For this table we calculated the minimum direct gap and density of 17 crystals of space group R-3m, using PBEsol as implemented in CP2K 2026.2.

<table>
<tr><th>crystal</th><th>minimum direct gap (eV)</th><th>density (g/cm³)</th></tr>
<tr><td>KHF2</td><td>6.870</td><td>1.89</td></tr>
<tr><td>RbNaF2</td><td>5.596</td><td>3.56</td></tr>
<tr><td>BaCdF4</td><td>4.123</td><td>5.47</td></tr>
<tr><td>KYS2</td><td>2.871</td><td>3.17</td></tr>
<tr><td>LaCuO2</td><td>2.492</td><td>5.39</td></tr>
<tr><td>RbLuSe2</td><td>2.417</td><td>6.02</td></tr>
<tr><td>LaCuS2</td><td>2.348</td><td>3.79</td></tr>
<tr><td>LaCuSe2</td><td>2.121</td><td>4.50</td></tr>
<tr><td>Sr2IN</td><td>2.067</td><td>4.91</td></tr>
<tr><td>NaTaN2</td><td>2.050</td><td>8.17</td></tr>
<tr><td>HfTiO4</td><td>1.882</td><td>8.16</td></tr>
<tr><td>Sr2AsI</td><td>1.634</td><td>4.40</td></tr>
<tr><td>LuTlSe2</td><td>1.603</td><td>8.20</td></tr>
<tr><td>LaCuTe2</td><td>1.034</td><td>6.69</td></tr>
<tr><td>Ba2NF</td><td>1.033</td><td>5.51</td></tr>
<tr><td>GeSnTe2</td><td>0.244</td><td>6.25</td></tr>
<tr><td>Pb2TeSe</td><td>0.191</td><td>8.07</td></tr>
</table>

At the upper end of the density range is LuTlSe2, with 8.20 g/cm³. At the lower end is KHF2, with 1.89 g/cm³. Crystals with a larger minimum direct gap tend to have a lower density, though not in every case. An example that goes the other way: the minimum direct gap of RbLuSe2 (2.417 eV) is larger than that of Sr2AsI (1.634 eV), and still RbLuSe2 has a higher density, 6.02 g/cm³ compared with 4.40 g/cm³.